Crystals of three elements: minimum optical phonon frequency and product of resistivity and mean free path

For 6 crystals of three elements, the minimum optical phonon frequency and product of resistivity and mean free path given below were calculated at the PBE level using VASP 6.6.1.

```
crystal      structure  min. optical phonon at Γ (cm⁻¹)  resistivity × mean free path (×10⁻¹⁶ Ω m²)
CuAgSn2          P-3m1                            88.03                                        10.3
HfTiSi    half-Heusler                           -39.51                                         8.2
LaAl2Pb2         P-3m1                            44.71                                        20.2
MgNi3Si          Pm-3m                          -150.03                                        15.0
AlWN2             P3m1                           174.10                                        12.0
NbVN2             P3m1                           120.32                                        15.4
```

The minimum optical phonon frequency ranges from -150.03 cm⁻¹ for MgNi3Si to 174.10 cm⁻¹ for AlWN2. For these crystals, product of resistivity and mean free path and minimum optical phonon frequency vary largely independently of one another. A negative number among the phonon frequencies below stands for an imaginary frequency, which marks the structure as unstable in its present form.